### Crystals that contain molybdenum: computed volume per atom and formation energy

The table below lists volume per atom and formation energy for 8 crystals that contain molybdenum, all calculated with PBEsol in VASP 6.6.1.

| crystal | structure | volume per atom (Å³) | formation energy (eV/atom) |
|---|---|---|---|
| AgMo7 | Im-3m | 15.5 | 0.26 |
| Co5Mo3 | R32 | 12.0 | 0.09 |
| Al2MoB2 | Imm2 | 12.4 | 0.02 |
| Zn3MoN4 | Pmc2_1 | 12.3 | -0.16 |
| NiIr2Mo2Si4 | P3m1 | 15.2 | -0.23 |
| PtMoS4 | Imma | 19.5 | -0.39 |
| FeMoP | Pnma | 11.8 | -0.73 |
| CaTiMoO6 | P312 | 12.5 | -2.73 |

We could not find any clear link between volume per atom and formation energy in these results. For volume per atom, the range runs from 11.8 Å³ for FeMoP up to 19.5 Å³ for PtMoS4. The volume per atom hardly differs between Zn3MoN4 (12.3 Å³) and CaTiMoO6 (12.5 Å³), while the formation energy clearly does (-0.16 eV/atom and -2.73 eV/atom).